**Computed density and band gap for crystals that contain fluorine**

Listed here are 15 crystals that contain fluorine with their density and band gap, calculated with PBEsol in ABINIT. Calculated with PBEsol, band gaps are usually smaller than in measurements.

| crystal | density (g/cm³) | band gap (eV) |
|---|---|---|
| InH2F (P4/mmm) | 3.697 | 0.000 |
| RbLiBrF (R3m) | 3.610 | 4.106 |
| KNaF2 (R-3m) | 2.677 | 6.024 |
| RbKCrF6 (F-43m) | 3.274 | 0.000 |
| NaLi7F8 (Fm-3m) | 2.693 | 8.434 |
| IrF3 (R-3c) | 8.526 | 1.073 |
| Cs2HgF4 (I4/mmm) | 5.850 | 2.046 |
| K2HgF4 (I4/mmm) | 4.336 | 1.887 |
| KWN2F (P4/mmm) | 6.919 | 0.000 |
| K2PdF4 (I4/mmm) | 3.659 | 0.000 |
| InHF2 (P4/mmm) | 3.916 | 0.856 |
| ScCuNF (P3m1) | 4.065 | 0.811 |
| SrF2 (fluorite) | 4.376 | 6.902 |
| Rb2HgF4 (I4/mmm) | 5.181 | 1.887 |
| ZrNF (half-Heusler) | 6.038 | 3.203 |

The band gap and the density show no clear relation in this table.